**Computed density and longitudinal speed of sound for crystals that contain silicon**

This table lists 12 crystals that contain silicon. For each one it gives the density and longitudinal speed of sound. All values were calculated with MACE-MPA-0 in MACE 0.3.16.

| crystal | structure | density (g/cm³) | longitudinal speed of sound (km/s) |
|---|---|---|---|
| Ni3PtSi2Ge2 | Pm | 8.667 | 5.2 |
| Si4Ge3Pb4C5 | Pm | 6.891 | 3.7 |
| YbZrSi2 | Amm2 | 6.786 | 5.0 |
| V6NiSi | Pm-3 | 6.443 | 6.4 |
| ZrNbSi2 | Pm | 6.060 | 7.0 |
| SiGe8Sn3 | P31m | 5.146 | 4.5 |
| ZrTiSi2 | P2_1/m | 4.965 | 7.4 |
| Ti3CoSi4 | Pm | 4.708 | 7.2 |
| Si5Ge4Sn3 | P31m | 4.374 | 5.0 |
| Cs2Na2SiO4 | P-1 | 3.848 | 3.4 |
| MgSiAs2 | P3m1 | 3.327 | 4.3 |
| SiO2 | P4_12_12 | 2.144 | 5.8 |

For the longitudinal speed of sound, the two ends are ZrTiSi2 at 7.4 km/s and Cs2Na2SiO4 at 3.4 km/s. The longitudinal speed of sound doesn't tell you much about the density here. They aren't related in any clear way.